Here we compare band gaps for 15 crystals that contain aluminium. The values come from calculations with PBEsol, run in FLEUR. The formula fixes the mean atomic mass. It is not an output of the calculations.

| crystal | structure | mean atomic mass (u) | band gap (eV) |
|---|---|---|---|
| ZrHfAl6 | I4mm | 54 | 0.00 |
| Al3SbAs2 | I-4m2 | 59 | 1.10 |
| TiAl2Cu | P4/mmm | 41 | 0.00 |
| La2LuAlO6 | C2/m | 58 | 3.78 |
| AlInB2N4 | P3m1 | 27 | 0.92 |
| Al11In | Amm2 | 34 | 0.00 |
| Al3BP4 | P-43m | 27 | 0.99 |
| ScHf4AlN2 | P-6m2 | 102 | 0.00 |
| Al2In3P5 | Imm2 | 55 | 1.43 |
| AlB2P3 | Imm2 | 24 | 0.27 |
| Al3GaSb4 | Amm2 | 80 | 0.47 |
| TiAlO3 | P6_3/mmc | 25 | 0.00 |
| AlCdHgPd | Pm | 112 | 0.00 |
| ScAlN2 | P-6m2 | 25 | 1.67 |
| HfAlB4 | Pmmm | 41 | 0.00 |

Mean atomic mass and band gap do not follow each other in any clear way in this set.

Not all of these crystals may be possible to make. The calculations do not settle this, and some exist only on paper.